The table below lists the mean nearest-neighbour distance and maximum atomic spin moment of 10 crystals that contain molybdenum, all calculated with PBE in VASP 6.6.1.

| crystal | structure | mean nearest-neighbour distance (Å) | max. spin moment of an atom (μB) |
|---|---|---|---|
| Zr2MoSnTe8 | P2/m | 2.84 | 1.103 |
| Al2Mo | antifluorite | 2.64 | 0.893 |
| CrMoSiGe | P2_1 | 2.44 | 1.430 |
| Cr2MoO9 | Cmmm | 1.82 | 0.110 |
| CoNi2Mo | F-43m | 2.50 | 0.847 |
| FeMo2 | Fmmm | 2.60 | 2.226 |
| NiMo | P4/mmm | 2.64 | 0.177 |
| Fe2WMoO8 | P2 | 1.90 | 3.620 |
| TaMoO4 | Cmmm | 2.03 | 2.231 |
| CoMo3 | R-3m | 2.67 | 1.417 |

In this table there is no clear relation between the mean nearest-neighbour distance and the maximum atomic spin moment. Of all the crystals listed, Fe2WMoO8 has the largest maximum atomic spin moment (3.620 μB) and Cr2MoO9 the smallest (0.110 μB).